### Substitution energy, distance to the site's neighbours and change in volume per atom of point defects in crystals that contain tellurium

This entry collects substitution energy, distance to the site's neighbours and change in volume per atom for 16 point defects in crystals that contain tellurium. None of the values is measured: I calculated all of them in MACE 0.3.16 with MACE-MPA-0.

| crystal | crystal structure | defect | substitution energy (eV) | mean distance to neighbours (Å) | change in volume (%) |
|---|---|---|---|---|---|
| SnTe | rock salt | Cu-doped, cell of 32 atoms | 0.75 | 3.11 | 1.50 |
| GeTe | R3m | V-doped, cell of 32 atoms | 0.51 | 2.94 | -1.40 |
| GeSb2Te4 | R-3m | P-doped, cell of 28 atoms | 1.00 | 2.88 | -2.17 |
| Mg3CdTe3Se | Pmm2 | In-doped, cell of 32 atoms | 1.75 | 2.88 | 0.61 |
| Cd5HgTe5S | P3m1 | Sb-doped, cell of 36 atoms | 1.17 | 2.83 | 0.01 |
| Ga4SnSb2Te | I-42m | Bi-doped, cell of 32 atoms | 0.77 | 2.77 | 0.38 |
| Cd4TeS3 | R-3m | Ga-doped, cell of 32 atoms | 0.36 | 2.76 | -0.28 |
| Ge2SnTeSe2 | P3m1 | Ga-doped, cell of 24 atoms | 0.14 | 2.73 | -1.62 |
| Li3SbTe4 | P-43m | As-doped, cell of 32 atoms | 1.27 | 2.69 | -3.56 |
| ZnCdTeSe | P3m1 | V-doped, cell of 32 atoms | 1.49 | 2.67 | 0.82 |
| LiInTe2 | I-42d | Ga-doped, cell of 32 atoms | 0.02 | 2.67 | -1.10 |
| Zn2Cd2Te3Se | R3m | As-doped, cell of 32 atoms | 1.19 | 2.61 | 0.19 |
| Cd3Te2Se | P3m1 | P-doped, cell of 36 atoms | 1.25 | 2.56 | -0.91 |
| ZnHgTeS | R3m | Al-doped, cell of 28 atoms | -1.37 | 2.41 | -0.59 |
| Ga2TeSe2 | I4_1md | P-doped, cell of 30 atoms | 1.24 | 2.34 | 0.04 |
| BeTe | zinc blende | Si-doped, cell of 54 atoms | 2.62 | 2.33 | -0.69 |

I find the largest distance to the site's neighbours for Cu-doped SnTe and the smallest for Si-doped BeTe, at 3.11 Å and 2.33 Å respectively. The substitution energy does not follow the distance to the site's neighbours in any clear way here. Averaged over the 3 crystals that contain tin, the distance to the site's neighbours comes to 2.87 Å, against 2.66 Å for the rest.